### Results for crystals of space group Pmm2: Poisson's ratio, Debye temperature and minimum optical phonon frequency

The Poisson's ratio, Debye temperature and minimum optical phonon frequency reported here for 9 crystals of space group Pmm2 are calculated values. They were obtained with UPET, using PET-OMAD-S.

```
crystal,Poisson's ratio,elastic Debye temperature (K),min. optical phonon at Γ (cm⁻¹)
Ti2Nb2Si3Ge,0.304,424.0,51.1
TiNbCu6,0.327,382.3,95.7
Ta2WMoP4,0.273,440.2,97.0
GaCu6Si,0.334,361.9,99.0
Ti3MoSi2Ge2,0.307,434.8,104.6
Ta5WN6,0.247,540.8,116.8
Si2SnC,0.372,328.0,127.4
VWSi2,0.364,365.9,144.4
VWN2,0.270,622.2,200.3
```

The Debye temperature does not follow the minimum optical phonon frequency in any clear way for these crystals. A mean minimum optical phonon frequency of 83.8 cm⁻¹ is obtained for the 3 crystals that contain titanium, compared with 130.8 cm⁻¹ for the rest.